This table holds the surface energy and mean nearest-neighbour distance of 16 films that contain aluminium. All values were computed in LAMMPS at the EAM level.

| crystal | crystal structure | film | surface energy (J/m²) | mean nearest-neighbour distance (Å) |
|---|---|---|---|---|
| MgAl2(100) | Cmcm | 6.2 Å | 0.8 | 2.877 |
| Al3Ag(111) | Cu3Au type | 14.1 Å | 1.0 | 2.831 |
| TiAl(100) | P4/nmm | 8.4 Å | 1.3 | 2.816 |
| TiAl2(010) | Cmmm | 12.2 Å | 1.1 | 2.814 |
| MgAl(10-10) | R-3m | 9.6 Å | 0.6 | 2.799 |
| Al4Ag(10-11) | R-3m | 7.5 Å | 1.1 | 2.757 |
| Al2CuAg(110) | P4mm | 9.9 Å | 1.1 | 2.705 |
| TiAlCu(11-20) | P3m1 | 4.2 Å | 1.5 | 2.653 |
| AlCu2Ag2(11-20) | R3m | 7.0 Å | 1.3 | 2.616 |
| Al2NiAg(010) | C2/m | 5.7 Å | 1.3 | 2.613 |
| Al2Cu(001) | Immm | 16.6 Å | 1.1 | 2.610 |
| Al3Cu(11-20) | R-3m | 5.7 Å | 1.2 | 2.576 |
| Al5Ni2(11-20) | R-3m | 4.3 Å | 1.4 | 2.535 |
| AlCu3(010) | P2_1/m | 5.4 Å | 1.5 | 2.509 |
| AlCu(11-20) | WC type | 4.1 Å | 1.5 | 2.504 |
| Al2Ni(11-20) | P-3m1 | 9.7 Å | 1.4 | 2.460 |

The surface energy and the mean nearest-neighbour distance tend to run against each other. A higher surface energy usually comes with a smaller mean nearest-neighbour distance. TiAl(100) and Al2Cu(001) go the other way. Although the surface energy of TiAl(100) is higher (1.3 J/m² versus 1.1 J/m²), its mean nearest-neighbour distance of 2.816 Å is larger than the 2.610 Å found for Al2Cu(001).